Formation energy and mean nearest-neighbour distance of crystals of space group Pm that contain silicon

The table contains 13 crystals of space group Pm that contain silicon. For each crystal it shows the formation energy and mean nearest-neighbour distance, calculated with PBEsol in the unnamed plane-wave code.

```
crystal      formation energy (eV/atom)  mean nearest-neighbour distance (Å)
Ti3CoNi4Si4                      -0.783                               2.3331
Hf2Ti5IrSi8                      -0.766                               2.4912
PdPt3Si3Ge                       -0.657                               2.4356
Ni2PdPtSi4                       -0.627                               2.3251
Ti2PtIrSi4                       -0.591                               2.3933
Pd3PtSi2Ge2                      -0.584                               2.4614
TiCo4Ni3Si4                      -0.559                               2.3055
Ni8Si7Ge                         -0.558                               2.2713
HfTiIr2Si4                       -0.553                               2.4191
Ti4W3MoSi8                       -0.469                               2.4917
HfCoSiGe                         -0.431                               2.4096
HfTiW2Si4                        -0.424                               2.5103
Si4Ge3Pb4C5                       0.722                               2.0915
```

Knowing the formation energy of a crystal in this table does not tell us much about its mean nearest-neighbour distance. The largest mean nearest-neighbour distance in the table belongs to HfTiW2Si4 (2.5103 Å), and the smallest to Si4Ge3Pb4C5 (2.0915 Å).